### Calculated minimum direct gap, volume per atom, maximum zone-centre phonon frequency without LO shift and minimum optical phonon frequency for crystals of space group P-4m2

PBE calculations in VASP 6.6.1 gave the minimum direct gap, volume per atom, maximum zone-centre phonon frequency without LO shift and minimum optical phonon frequency listed here for 11 crystals of space group P-4m2.

| crystal | minimum direct gap (eV) | volume per atom (Å³) | max. phonon at Γ, no LO shift (cm⁻¹) | min. optical phonon at Γ (cm⁻¹) |
|---|---|---|---|---|
| ZrHf3Se8 | 0.206 | 23.98 | 228 | -54 |
| YTaN2F2 | 2.078 | 12.53 | 585 | 45 |
| Hf2NiPtGe2 | 0.609 | 18.20 | 231 | 105 |
| Zr2HfSnO8 | 2.404 | 11.61 | 644 | -59 |
| Mg2TeS | 1.744 | 28.25 | 293 | 89 |
| Rb3K3Ag2O2 | 0.212 | 33.98 | 260 | 34 |
| Cd2SeS | 0.703 | 27.90 | 236 | 47 |
| Ca2PbP2 | 0.615 | 26.90 | 227 | 79 |
| InBN2 | 0.683 | 10.19 | 865 | 239 |
| ZrTiO4 | 2.404 | 10.86 | 653 | -142 |
| GeSiC2 | 1.861 | 11.32 | 762 | 282 |

Rb3K3Ag2O2 tops the table in volume per atom with 33.98 Å³, while InBN2 is at the bottom with 10.19 Å³. Maximum zone-centre phonon frequency without LO shift and volume per atom mostly run opposite: a higher maximum zone-centre phonon frequency without LO shift usually comes with a smaller volume per atom. Compare Mg2TeS and ZrHf3Se8: the maximum zone-centre phonon frequency without LO shift of Mg2TeS is higher (293 cm⁻¹ against 228 cm⁻¹), but its volume per atom is larger (28.25 Å³ against 23.98 Å³). Rb3K3Ag2O2 also deviates. Its maximum zone-centre phonon frequency without LO shift of 260 cm⁻¹ is higher than the 227 cm⁻¹ of Ca2PbP2, but its volume per atom of 33.98 Å³ is larger than the 26.90 Å³ of Ca2PbP2. In this table a negative frequency denotes an imaginary mode. Its presence means the structure is unstable as given.